## Crystals of two elements, calculated bulk modulus, elastic constant C13, elastic constant C44 and transverse speed of sound

SevenNet calculations with SevenNet-0 give the bulk modulus, elastic constant C13, elastic constant C44 and transverse speed of sound listed here for 12 crystals of two elements.

```
crystal,structure,bulk modulus (GPa),C13 (GPa),C44 (GPa),transverse speed of sound (km/s)
CoAg2,CdI2 type,104.30,61.43,17.36,1.685
FePd,R-3m,108.95,69.20,45.69,2.253
CoCu,WC type,143.19,85.80,37.55,2.326
Co5Cu3,R-3m,157.30,110.43,40.80,2.396
Ga2O3,R-3c,202.19,123.50,61.17,3.513
Co5Cu,P-6m2,202.90,124.70,29.88,2.373
CoCu8,I4/mmm,141.04,124.89,48.42,2.027
NbN,I4_1md,309.50,195.22,128.56,4.242
FeB2,P6/mmm,245.40,197.91,27.05,1.478
SiO2,rutile,310.19,201.58,214.93,7.082
Ni2Ru3,P4/mmm,250.93,215.82,48.74,1.952
MoC,WC type,352.35,262.19,149.91,3.994
```

A higher bulk modulus is mostly found in crystals whose elastic constant C13 is higher. An exception: CoCu8 has a higher elastic constant C13 than Co5Cu3 (124.89 GPa against 110.43 GPa), while its bulk modulus is lower (141.04 GPa against 157.30 GPa). Mean bulk modulus: 149.75 GPa for the 5 crystals that contain cobalt, 254.22 GPa for the rest.